We report the elastic constant C13, maximum zone-centre phonon frequency without LO shift, density and elastic constant C12 of 10 crystals of space group R-3m, calculated at the SevenNet-l3i5+D3(BJ) level with SevenNet.

| crystal | C13 (GPa) | max. phonon at Γ, no LO shift (cm⁻¹) | density (g/cm³) | C12 (GPa) |
|---|---|---|---|---|
| KN3 | 18 | 2183.21 | 1.623 | 16.8 |
| Li3AgCl4 | 25 | 404.27 | 3.249 | 20.3 |
| RbNaI2O8 | 7 | 838.09 | 3.882 | 8.2 |
| CsNaI2O8 | 5 | 837.09 | 4.006 | 8.5 |
| Li3AgF4 | 44 | 553.62 | 4.429 | 49.4 |
| LiAsO2 | 101 | 559.00 | 4.585 | 121.6 |
| Sr2NF | 30 | 395.50 | 4.619 | 31.8 |
| Zn2AlIn3O8 | 105 | 610.12 | 6.132 | 117.3 |
| SrZn3O4 | 97 | 509.10 | 6.342 | 123.3 |
| HfGe5N8 | 103 | 792.85 | 7.283 | 145.9 |

The data show a tendency for elastic constant C13 to be higher where elastic constant C12 is higher. Compared with Zn2AlIn3O8, SrZn3O4 has a higher elastic constant C12 (123.3 GPa versus 117.3 GPa) and yet a lower elastic constant C13 (97 GPa versus 105 GPa). Across the set, elastic constant C13 spans 5 GPa (CsNaI2O8) to 105 GPa (Zn2AlIn3O8).